**A look at the work function and surface energy of films with (110) faces**

For this comparison I took 7 films with (110) faces and calculated their work function and surface energy with PBEsol, using VASP.

```
crystal      crystal structure    film  work function (eV)  surface energy (J/m²)
RuO2(110)             I4_1/amd   5.4 Å               4.812                   1.66
InAu(110)               P4/mmm  13.0 Å               4.385                   0.46
TiC(110)             rock salt   7.6 Å               4.114                   3.95
LuS(110)             rock salt  11.3 Å               3.111                   1.18
Ti(110)                    fcc  12.9 Å               3.389                   2.06
TiSiGe(110)               F222   6.3 Å               4.667                   1.84
Ta(110)                    bcc   9.3 Å               4.876                   2.59
```

Knowing the work function of a crystal in this table does not help much in guessing its surface energy. The largest work function in the table belongs to Ta(110), at 4.876 eV, and the smallest to LuS(110), at 3.111 eV.